### A table of Fermi velocity and density of states near the Fermi level for crystals that contain nickel

Using LDA in FLEUR, we calculated the Fermi velocity and density of states near the Fermi level of 19 crystals that contain nickel, and the results are listed below. The geometries come from an earlier relaxation with PBE. For mean atomic mass, the formula is all that is needed, so this column is not a calculated property.

```
crystal,structure,mean Fermi velocity (×10⁵ m/s),DOS within 0.2 eV of the Fermi level (states/eV per atom),mean atomic mass (u)
NiSi,rock salt,7.703,0.61,43.4
NiPtSi,half-Heusler,6.515,0.62,94.0
NiBi,NiAs type,5.891,0.67,133.8
ZrInNiAu,P4mm,5.386,0.44,115.4
NiCu3,R-3m,5.314,0.53,62.3
InNi,WC type,5.065,0.64,86.8
AlNiCu2,Cmmm,4.754,0.51,53.2
NiCu3,Cu3Au type,4.629,0.55,62.3
Ni3Sn,Fm-3m,4.611,0.72,73.7
Al2NiRh,P4/mmm,4.534,0.44,53.9
NiSe,NiAs type,4.085,0.66,68.8
NiRu,CsCl type,3.926,1.22,79.9
CoNiW2,Pmmm,3.771,0.74,121.3
NiS,NiAs type,3.335,0.66,45.4
Al2CoNi,P4/mmm,3.320,0.68,42.9
NiPt,CsCl type,3.141,1.73,126.9
Co2NiRh,P3m1,2.571,1.31,69.9
VNiF,R3m,2.498,1.00,42.9
Co2NiIr,P3m1,2.390,1.42,92.2
```

The density of states near the Fermi level of NiBi is 0.67 states/eV per atom, almost the same as the 0.68 states/eV per atom of Al2CoNi. Their Fermi velocity values are clearly apart, though, at 5.891 ×10⁵ m/s and 3.320 ×10⁵ m/s. A higher density of states near the Fermi level mostly comes with a lower Fermi velocity in this table, though not in every case. Counterexample: NiBi, density of states near the Fermi level 0.67 states/eV per atom, Fermi velocity 5.891 ×10⁵ m/s, against Al2NiRh, density of states near the Fermi level 0.44 states/eV per atom, Fermi velocity 4.534 ×10⁵ m/s. The density of states near the Fermi level is higher for NiBi, the Fermi velocity higher. Another pair that does not follow the trend is NiPtSi and AlNiCu2. The higher density of states near the Fermi level belongs to NiPtSi, 0.62 states/eV per atom against 0.51 states/eV per atom, but NiPtSi has the higher Fermi velocity, 6.515 ×10⁵ m/s against 4.754 ×10⁵ m/s.